The following table brings together 9 crystals that contain molybdenum, with Fermi velocity and volume per atom for each, as calculated with PBE in the program CP2K 2026.2.

| crystal | structure | mean Fermi velocity (×10⁵ m/s) | volume per atom (Å³) |
|---|---|---|---|
| HfMoC | P3m1 | 2.104 | 14.237 |
| ZrMoSiN | R3m | 2.987 | 14.465 |
| PtMo | Pmma | 3.698 | 15.482 |
| TiTaMo2 | Pmmm | 4.631 | 16.469 |
| TiMoN2 | P-3m1 | 3.540 | 9.895 |
| W2Mo | Fmmm | 7.243 | 15.985 |
| HfMoC2 | R3m | 2.673 | 14.290 |
| IrMo | WC type | 5.781 | 15.005 |
| NbAlMo2 | P4/mmm | 3.628 | 16.398 |

The highest Fermi velocity in the table belongs to W2Mo, at 7.243 ×10⁵ m/s, while HfMoC sits at the other end with 2.104 ×10⁵ m/s. Broadly speaking, a larger volume per atom goes hand in hand with a higher Fermi velocity in this table. NbAlMo2 and IrMo go against the tendency: NbAlMo2 has the larger volume per atom of the two (16.398 Å³ against 15.005 Å³), while its Fermi velocity is lower (3.628 ×10⁵ m/s against 5.781 ×10⁵ m/s).